# Results for crystals that contain hafnium: net spin moment per atom, formation energy and volume per atom

Below are 7 crystals that contain hafnium. For each, the net spin moment per atom, formation energy and volume per atom were calculated with PBE, using the unnamed code.

| crystal | structure | net moment per atom (μB) | formation energy (eV/atom) | volume per atom (Å³) |
|---|---|---|---|---|
| HfTiTaO6 | Imm2 | 0.1 | -2.861 | 10.38 |
| HfTiV2O8 | P2 | 0.2 | -2.738 | 11.98 |
| HfV3O8 | Pm | 0.2 | -2.578 | 16.93 |
| Sr2HfRuO6 | C2/m | 0.2 | -2.553 | 13.17 |
| HfTi2PbO6 | R32 | 0.2 | -2.455 | 12.10 |
| HfCo2WO8 | Amm2 | 0.7 | -1.699 | 13.99 |
| Hf2Ta3MnSb2 | Pm | 0.1 | -0.064 | 18.84 |

On the whole, the volume per atom is larger where the formation energy is higher. This is a tendency, not a law. Compare HfTi2PbO6 and HfV3O8. The formation energy of HfTi2PbO6 is higher, at -2.455 eV/atom against -2.578 eV/atom. Yet its volume per atom is smaller: 12.10 Å³ against 16.93 Å³. We may divide the table into two groups. The 3 crystals that contain titanium have a mean formation energy of -2.685 eV/atom. The others have one of -1.724 eV/atom.

We note that PBE usually overestimates volumes slightly. The densities are then slightly too low.